### The volume per atom and density of crystals that contain lutetium

The following table contains the volume per atom and density of 9 crystals that contain lutetium. None of the values are measured. They were obtained from calculations with MS2 in GPAW 26.7.0. The column for mean atomic mass comes from the chemical formula alone and not from the calculations.

\begin{tabular}{lrrrr}
\hline
crystal & structure & volume per atom (Å³) & mean atomic mass (u) & density (g/cm³) \\
\hline
LuBe2N2Cl & P-6m2 & 11.215 & 42.7 & 6.329 \\
LuBO3 & R-3c & 11.228 & 46.8 & 6.915 \\
LiLuO2 & I4\_1/amd & 11.738 & 53.5 & 7.565 \\
LuN & rock salt & 13.058 & 94.5 & 12.016 \\
LuNi2Sn & Heusler & 15.564 & 102.8 & 10.964 \\
LuAuGe & P6\_3mc & 19.358 & 148.2 & 12.712 \\
LuIr & CsCl type & 18.086 & 183.6 & 16.856 \\
LuAu & CsCl type & 21.005 & 186.0 & 14.701 \\
LuBi & rock salt & 28.675 & 192.0 & 11.117 \\
\hline
\end{tabular}

Crystals with a higher density tend to have a higher mean atomic mass as well, although the relation is not strict. The comparison of LuAuGe with LuBi runs against this pattern. Although LuAuGe has a higher density (12.712 g/cm³ versus 11.117 g/cm³), its mean atomic mass of 148.2 u is lower than that of LuBi (192.0 u). LuBi has heavier atoms than LuAuGe, yet it is less dense. The reason is the volume per atom, which is 28.675 Å³ for LuBi against 19.358 Å³ for LuAuGe. A similar density does not guarantee a similar mean atomic mass. For LuNi2Sn the two values are 10.964 g/cm³ and 102.8 u, and for LuBi they are 11.117 g/cm³ and 192.0 u. The values of density span the interval between LuBe2N2Cl, at 6.329 g/cm³, and LuIr, at 16.856 g/cm³.